This log entry collects the density of states near the Fermi level and work function of 14 films that contain indium, calculated at the PBE level in SIESTA. Relaxation of the structures was done separately, with PBEsol, ahead of these runs.

```
crystal        crystal structure                    film  DOS within 0.2 eV of the Fermi level (states/eV per atom)  work function (eV)
InCu3O2(0001)               R-3m                   9.8 Å                                                      0.050               4.553
LiInSn(110)         half-Heusler                   7.1 Å                                                      0.209               3.905
NaInPtPb(110)              F-43m                   9.7 Å                                                      0.318               2.675
InAg3(111)            Cu3Au type                   9.6 Å                                                      0.393               4.274
In4CuAg(100)                I422                  13.5 Å                                                      0.399               3.772
In2Hg(100)                I4/mmm                   8.6 Å                                                      0.424               3.643
Al6In(100)                  C2/m                   9.4 Å                                                      0.507               3.843
InTlPd6(100)                   –  8 Å, Tl at the surface                                                      0.560               4.426
In3Ni2(0001)               P-3m1                   5.3 Å                                                      0.610               4.122
MgInPd6(100)                   –  8 Å, Mg at the surface                                                      0.649               4.284
Y2In(10-10)             P6_3/mmc                   4.6 Å                                                      1.104               2.674
Sc9Al2In(111)                  –  8 Å, Al at the surface                                                      1.496               3.171
InNi6Pd(110)                   –  8 Å, In at the surface                                                      1.508               4.452
Mg2Sc9In(111)                  –  8 Å, Mg at the surface                                                      1.740               3.108
```

Range of work function: from 2.674 eV for Y2In(10-10) up to 4.553 eV for InCu3O2(0001). For this set, work function shows no obvious dependence on density of states near the Fermi level.

Those that contain palladium, 3 in number, average a work function of 4.387 eV. For the other crystals the mean is 3.613 eV. A pair worth recording: Sc9Al2In(111) and InNi6Pd(110), nearly matched in density of states near the Fermi level (1.496 states/eV per atom, 1.508 states/eV per atom) but clearly apart in work function (3.171 eV, 4.452 eV).